Calculated work function and mean nearest-neighbour distance of films with (001) faces

Using VASP, the work function and mean nearest-neighbour distance of 18 films with (001) faces were calculated with PBE. The results are tabulated below.

```json
[
  {"crystal": "Sr(001)", "crystal structure": "fcc", "film": "18.0 Å", "work function (eV)": 2.46, "mean nearest-neighbour distance (Å)": 4.2388},
  {"crystal": "In(001)", "crystal structure": "–", "film": "12 Å, In at the surface", "work function (eV)": 3.88, "mean nearest-neighbour distance (Å)": 3.3748},
  {"crystal": "Mg2Ag5(001)", "crystal structure": "C2/m", "film": "13.2 Å", "work function (eV)": 4.06, "mean nearest-neighbour distance (Å)": 2.8670},
  {"crystal": "Ta(001)", "crystal structure": "–", "film": "10 Å, Ta at the surface", "work function (eV)": 3.81, "mean nearest-neighbour distance (Å)": 2.7961},
  {"crystal": "PdSn4(001)", "crystal structure": "Ccce", "film": "9.8 Å", "work function (eV)": 4.27, "mean nearest-neighbour distance (Å)": 2.7205},
  {"crystal": "Nb2Mo3(001)", "crystal structure": "–", "film": "8 Å, Nb at the surface", "work function (eV)": 3.86, "mean nearest-neighbour distance (Å)": 2.7155},
  {"crystal": "Pt2Ir(001)", "crystal structure": "Immm", "film": "12.5 Å", "work function (eV)": 5.39, "mean nearest-neighbour distance (Å)": 2.7043},
  {"crystal": "CeSi(001)", "crystal structure": "Pnma", "film": "5.9 Å", "work function (eV)": 2.96, "mean nearest-neighbour distance (Å)": 2.6900},
  {"crystal": "Ga2In3P5(001)", "crystal structure": "–", "film": "14 Å, Ga at the surface", "work function (eV)": 4.98, "mean nearest-neighbour distance (Å)": 2.6160},
  {"crystal": "Sc2AlAs3(001)", "crystal structure": "Immm", "film": "11.5 Å", "work function (eV)": 4.18, "mean nearest-neighbour distance (Å)": 2.6117},
  {"crystal": "W2MoSi6(001)", "crystal structure": "C222", "film": "13.2 Å", "work function (eV)": 4.27, "mean nearest-neighbour distance (Å)": 2.5071},
  {"crystal": "Nb2MnSi6(001)", "crystal structure": "C222", "film": "13.1 Å", "work function (eV)": 3.82, "mean nearest-neighbour distance (Å)": 2.5010},
  {"crystal": "Fe(001)", "crystal structure": "fcc", "film": "3.5 Å", "work function (eV)": 4.72, "mean nearest-neighbour distance (Å)": 2.4602},
  {"crystal": "Ni3Cu2Sn2(001)", "crystal structure": "C2/m", "film": "9.7 Å", "work function (eV)": 4.24, "mean nearest-neighbour distance (Å)": 2.4489},
  {"crystal": "ZrN(001)", "crystal structure": "rock salt", "film": "4.6 Å", "work function (eV)": 2.58, "mean nearest-neighbour distance (Å)": 2.2415},
  {"crystal": "Zr2HfN3(001)", "crystal structure": "I4/mmm", "film": "13.8 Å", "work function (eV)": 2.17, "mean nearest-neighbour distance (Å)": 2.2329},
  {"crystal": "TiTa2C3(001)", "crystal structure": "Immm", "film": "4.7 Å", "work function (eV)": 4.18, "mean nearest-neighbour distance (Å)": 2.1700},
  {"crystal": "Ti2N(001)", "crystal structure": "I4_1/amd", "film": "4.4 Å", "work function (eV)": 3.31, "mean nearest-neighbour distance (Å)": 2.0971}
]
```

The mean nearest-neighbour distance ranges from 2.0971 Å for Ti2N(001) to 4.2388 Å for Sr(001). No clear relation between the work function and the mean nearest-neighbour distance is seen in this table. Although the work function is almost equal for In(001) (3.88 eV) and Nb2MnSi6(001) (3.82 eV), the mean nearest-neighbour distance differs clearly, at 3.3748 Å against 2.5010 Å.